Calculated values of mean nearest-neighbour distance and shear modulus: crystals of space group Imm2

This entry collects mean nearest-neighbour distance and shear modulus for 11 crystals of space group Imm2. The values come from SevenNet-0 calculations carried out in SevenNet.

```
crystal,mean nearest-neighbour distance (Å),shear modulus (GPa)
SrCaCdPt2,2.87,18.3
NaLi2Lu3Rh3Sb3,2.83,18.1
Sr2Ca2As2O,2.67,19.1
PtW3Si5,2.52,39.6
Al5Sb2As3,2.51,24.5
Ga5As4P,2.45,28.1
Si7Sn3,2.44,28.1
Nb2CO,2.24,85.3
Nb2CN,2.24,134.2
Zn4Cd3O7,2.05,28.9
AlGa4PN4,2.01,53.1
```

In terms of mean nearest-neighbour distance, SrCaCdPt2 comes top with 2.87 Å and AlGa4PN4 bottom with 2.01 Å. Crystals with a higher shear modulus generally have a smaller mean nearest-neighbour distance, though not without exception. PtW3Si5 and Si7Sn3 run against this trend. The shear modulus of PtW3Si5 is higher (39.6 GPa versus 28.1 GPa), while its mean nearest-neighbour distance is larger (2.52 Å versus 2.44 Å).